Using LDA in Quantum ESPRESSO, we computed the density, effective electron mass, formation energy and effective hole mass of 7 crystals of three elements. The table summarizes these results.

```
crystal           density (g/cm³)  electron mass (mₑ)  formation energy (eV/atom)  hole mass (mₑ)
AlB3N4 (P-6m2)               2.30               0.648                     −0.8153           1.207
NaLiO (P6_3/mmc)             2.57               0.423                     −1.6973           1.430
RbLiS (P4/nmm)               3.19               0.312                     −1.3494           0.981
MgZnSe2 (P3m1)               4.39               0.124                     −0.9268           0.331
Zn2HgS3 (P3m1)               5.80               0.094                     −0.6442           0.260
NbBiC2 (R3m)                 7.43               0.451                      0.8451           0.628
YTaO4 (P2/c)                 7.86               1.596                     −3.6568           1.796
```

At 0.8451 eV/atom, NbBiC2 shows the highest formation energy of the set. YTaO4 shows the lowest, with −3.6568 eV/atom. Crystals with a larger effective hole mass tend to have a lower formation energy. The trend is not strict. Compare AlB3N4 with RbLiS. The effective hole mass is larger for AlB3N4 (1.207 mₑ against 0.981 mₑ). The formation energy is higher for AlB3N4 (−0.8153 eV/atom against −1.3494 eV/atom). Calculations with LDA typically give slightly too small volumes. This makes the densities slightly too high.